The table lists 10 crystals of space group Pmm2 with their Poisson's ratio and longitudinal speed of sound. All values were calculated with PBEsol in VASP.

| crystal | Poisson's ratio | longitudinal speed of sound (km/s) |
|---|---|---|
| Be3HgSe2S2 | 0.280 | 5.036 |
| Al4Sb2AsP | 0.274 | 5.413 |
| GaInSbP | 0.278 | 4.326 |
| YAgSO | 0.292 | 4.723 |
| Ag2AuPd | 0.369 | 3.979 |
| BeCdSeS | 0.316 | 4.799 |
| TaNbP2 | 0.242 | 6.515 |
| InAgTeSe | 0.370 | 3.373 |
| Ga2In2Bi3As | 0.317 | 3.102 |
| Ta2WMoC4 | 0.261 | 6.769 |

Ta2WMoC4 has the highest longitudinal speed of sound in the table, 6.769 km/s. Ga2In2Bi3As has the lowest, 3.102 km/s. The table shows a trend. When the Poisson's ratio is higher, the longitudinal speed of sound is mostly lower. Among the departures from this tendency is BeCdSeS. Its Poisson's ratio of 0.316 exceeds the 0.278 of GaInSbP, whereas its longitudinal speed of sound (4.799 km/s) is higher than the 4.326 km/s found for GaInSbP. Compare BeCdSeS with Ga2In2Bi3As. Their Poisson's ratio is close, 0.316 and 0.317. But the longitudinal speed of sound is 4.799 km/s for BeCdSeS and 3.102 km/s for Ga2In2Bi3As. Group the crystals that contain indium. There are 3 of them, with a mean longitudinal speed of sound of 3.600 km/s. The others average 5.319 km/s.